Table of work function and density of states near the Fermi level for films with (110) faces that contain ruthenium

The table lists work function and density of states near the Fermi level for 8 films with (110) faces that contain ruthenium, calculated at the PBEsol level with CP2K. The geometries were relaxed with r2SCAN prior to these calculations.

```
crystal,crystal structure,film,work function (eV),DOS within 0.2 eV of the Fermi level (states/eV per atom)
IrRuSi2(110),P4/mmm,14.8 Å,5.102,0.451
Al5Ni2PtRu2(110),P4/mmm,6.4 Å,4.822,0.496
TiRu(110),CsCl type,17.2 Å,4.650,0.500
HfRu(110),CsCl type,4.5 Å,4.303,0.668
V2RuMo(110),Heusler,6.4 Å,4.966,0.847
Al5CoRu4(110),P4/mmm,8.3 Å,5.019,0.966
VRu(110),CsCl type,16.8 Å,4.901,1.394
NiRu(110),P4/mmm,10.9 Å,5.083,1.521
```

The density of states near the Fermi level of NiRu(110), 1.521 states/eV per atom, is the highest density of states near the Fermi level listed, while that of IrRuSi2(110), 0.451 states/eV per atom, is the lowest density of states near the Fermi level. In this set, work functions and densities of states near the Fermi level vary without any clear connection. The work function barely separates IrRuSi2(110) (5.102 eV) from NiRu(110) (5.083 eV). The density of states near the Fermi level does: 0.451 states/eV per atom against 1.521 states/eV per atom.